### Longitudinal speed of sound and elastic constant C11 across a set of crystals of two elements

The table below collects the longitudinal speed of sound and elastic constant C11 of 13 crystals of two elements, all of them calculated with CHGNet 0.3.0 in the chgnet package.

```
crystal           longitudinal speed of sound (km/s)  C11 (GPa)
CuCl (wurtzite)                                 4.21       79.6
HfRu (CsCl type)                                4.15      230.8
GeO2 (P4_2/mnm)                                 7.30      228.4
LaN (rock salt)                                 5.32      173.6
YAu (CsCl type)                                 2.94       90.3
WP (WC type)                                    4.41      211.8
NbN (I4_1md)                                    8.26      666.8
YHg (CsCl type)                                 2.77       67.2
YSb (rock salt)                                 3.40       82.1
IrSn2 (fluorite)                                3.30      128.1
PbTe (rock salt)                                2.28       40.8
LaP (rock salt)                                 4.32      113.5
MoSi2 (P6_222)                                  5.91      221.7
```

Comparing the elastic constant C11 with the longitudinal speed of sound, one finds that the two mostly rise together, a higher elastic constant C11 going with a higher longitudinal speed of sound in most of the table. Compare HfRu and LaN. Although the elastic constant C11 of HfRu is higher (230.8 GPa against 173.6 GPa), its longitudinal speed of sound (4.15 km/s) is lower than the 5.32 km/s of LaN. The 3 crystals that contain yttrium have a mean longitudinal speed of sound of 3.04 km/s, whereas the others average 4.95 km/s. Among these crystals the longitudinal speed of sound is highest for NbN, at 8.26 km/s, and lowest for PbTe, at 2.28 km/s.